For 9 crystals of space group P2/m, we report the formation energy and mean nearest-neighbour distance as obtained from calculations with PBEsol, run in VASP.

| crystal | formation energy (eV/atom) | mean nearest-neighbour distance (Å) |
|---|---|---|
| Al3Cu2Ag | −0.101 | 2.6102 |
| Ag3PtSn4 | −0.157 | 2.7556 |
| CdAuPdPt | −0.186 | 2.8190 |
| Al2CuAu | −0.214 | 2.6078 |
| TaMo3N4 | −0.772 | 2.1705 |
| HfTa2NbC4 | −0.779 | 2.2266 |
| Al5InN6 | −1.038 | 2.0375 |
| Mg4HfSnO8 | −2.726 | 2.0348 |
| HfSi3O8 | −2.898 | 1.8165 |

Of all entries, CdAuPdPt has the largest mean nearest-neighbour distance, at 2.8190 Å, while HfSi3O8 has the smallest mean nearest-neighbour distance, at 1.8165 Å. Across the table, crystals with a higher formation energy tend to have a larger mean nearest-neighbour distance as well, although the trend is not strict. An example that runs the other way is Al3Cu2Ag, whose formation energy of −0.101 eV/atom is higher than the −0.186 eV/atom of CdAuPdPt, while its mean nearest-neighbour distance, 2.6102 Å, is smaller than the 2.8190 Å found for CdAuPdPt.

The calculations say nothing about whether each of these crystals can be made, and a number of them exist only on paper.